# Electron affinity, ionisation energy and band gap of films with (110) faces

The table below lists the electron affinity, ionisation energy and band gap of 7 films with (110) faces, all calculated with PBE+D3 in GPAW 26.7.0. We start from structures that had already been relaxed with PBE.

```json
[
  {"crystal": "MgO(110)", "crystal structure": "rock salt", "film": "10.5 Å", "electron affinity (eV)": 2.594, "ionisation energy (eV)": 4.7, "band gap (eV)": 2.062},
  {"crystal": "SnS2(110)", "crystal structure": "I-42d", "film": "8.7 Å", "electron affinity (eV)": 4.635, "ionisation energy (eV)": 6.2, "band gap (eV)": 1.611},
  {"crystal": "InCuSe2(110)", "crystal structure": "I-42d", "film": "4.2 Å", "electron affinity (eV)": 3.773, "ionisation energy (eV)": 5.1, "band gap (eV)": 1.296},
  {"crystal": "CdTe(110)", "crystal structure": "zinc blende", "film": "14.0 Å", "electron affinity (eV)": 4.141, "ionisation energy (eV)": 5.3, "band gap (eV)": 1.152},
  {"crystal": "GaP(110)", "crystal structure": "zinc blende", "film": "9.7 Å", "electron affinity (eV)": 4.300, "ionisation energy (eV)": 5.4, "band gap (eV)": 1.060},
  {"crystal": "CsKTe3(110)", "crystal structure": "Cmc2_1", "film": "13.9 Å", "electron affinity (eV)": 3.639, "ionisation energy (eV)": 4.3, "band gap (eV)": 0.671},
  {"crystal": "GaSb(110)", "crystal structure": "zinc blende", "film": "17.6 Å", "electron affinity (eV)": 4.082, "ionisation energy (eV)": 4.5, "band gap (eV)": 0.403}
]
```

If we order the crystals by electron affinity, the ionisation energy mostly increases along the list, so a larger electron affinity tends to come with a higher ionisation energy. A case that runs against it is CsKTe3(110), whose electron affinity of 3.639 eV exceeds the 2.594 eV of MgO(110), while its ionisation energy of 4.3 eV is lower than the value for MgO(110), 4.7 eV. The electron affinity ranges from 2.594 eV for MgO(110) up to 4.635 eV for SnS2(110).